This table gives calculated values of the minimum direct gaps for 8 crystals of the CdI2 type. The calculations were carried out with LDA in Elk 10.4.9. The crystal structures were relaxed beforehand with a different method, r2SCAN+D3(BJ). The mean atomic mass is derived from the composition given by the formula, not from any calculation.

| crystal | mean atomic mass (u) | minimum direct gap (eV) |
|---|---|---|
| SnS2 | 60.94 | 1.7 |
| SiS2 | 30.74 | 1.8 |
| SiSe2 | 62.01 | 1.1 |
| SiO2 | 20.03 | 6.6 |
| HfSe2 | 112.14 | 1.3 |
| PtS2 | 86.40 | 0.7 |
| ZrS2 | 51.78 | 1.4 |
| HfS2 | 80.87 | 1.7 |

Crystals with a larger minimum direct gap tend to have a lower mean atomic mass, although the relation is not strict. Not every pair follows this rule. With 1.7 eV against 1.4 eV, HfS2 has a larger minimum direct gap than ZrS2, but its mean atomic mass is higher: 80.87 u compared with 51.78 u. In the series SiO2 6.6 eV, SiS2 1.8 eV, SiSe2 1.1 eV, only one element changes, moving down a group of the periodic table, and the minimum direct gap falls at each step. Of all the entries, PtS2 shows the smallest minimum direct gap and SiO2 the largest, with values of 0.7 eV and 6.6 eV respectively.